**Survey of zinc-doped crystals with respect to distance to the site's neighbours and substitution energy**

Listed below are 19 zinc-doped crystals together with their distance to the site's neighbours and substitution energy. Each value is the result of a PET-OMat-S calculation performed in UPET.

```
crystal   crystal structure                      defect  mean distance to neighbours (Å)  substitution energy (eV)
ZrHg3            Cu3Au type  Zn-doped, cell of 32 atoms                             3.15                      1.16
TiAl2              I4_1/amd  Zn-doped, cell of 24 atoms                             2.82                      0.30
CuAu                 P4/mmm  Zn-doped, cell of 32 atoms                             2.79                     -0.35
MnAl12                 Im-3  Zn-doped, cell of 26 atoms                             2.79                      0.18
Al2Fe                I4/mmm  Zn-doped, cell of 27 atoms                             2.74                      0.70
InSb               wurtzite  Zn-doped, cell of 36 atoms                             2.70                      0.26
PtSi                   Pnma  Zn-doped, cell of 32 atoms                             2.69                      2.09
Ga6Sb5As               Pmm2  Zn-doped, cell of 24 atoms                             2.64                      0.28
Al3Rh2Ru             P4/mmm  Zn-doped, cell of 24 atoms                             2.61                      1.33
NaCu2           cubic Laves  Zn-doped, cell of 24 atoms                             2.57                     -0.27
Al3Sb2P                Imm2  Zn-doped, cell of 30 atoms                             2.57                      0.52
Co                      fcc  Zn-doped, cell of 27 atoms                             2.54                     -0.02
CaNi2Si            P6_3/mmc  Zn-doped, cell of 32 atoms                             2.48                      0.45
GaAlAs2                P3m1  Zn-doped, cell of 36 atoms                             2.47                      0.51
CoNiSi4                Pmmn  Zn-doped, cell of 24 atoms                             2.46                      3.19
AlGa2P3                P3m1  Zn-doped, cell of 48 atoms                             2.37                      1.07
Ga3InP4                Amm2  Zn-doped, cell of 32 atoms                             2.36                      0.00
Ti2CuS4              spinel  Zn-doped, cell of 28 atoms                             2.31                     -0.32
SiC                wurtzite  Zn-doped, cell of 36 atoms                             2.05                      4.02
```

Of the crystals in the table, Zn-doped ZrHg3 has the largest distance to the site's neighbours at 3.15 Å, and Zn-doped SiC the smallest at 2.05 Å. For the crystals listed, the substitution energy gives no reliable indication of the distance to the site's neighbours. Among the crystals in the table, 4 contain silicon. Their mean distance to the site's neighbours is 2.42 Å, while that of the rest is 2.63 Å.

Defect energies are stated for neutral defects, with atoms exchanged with the pure elements.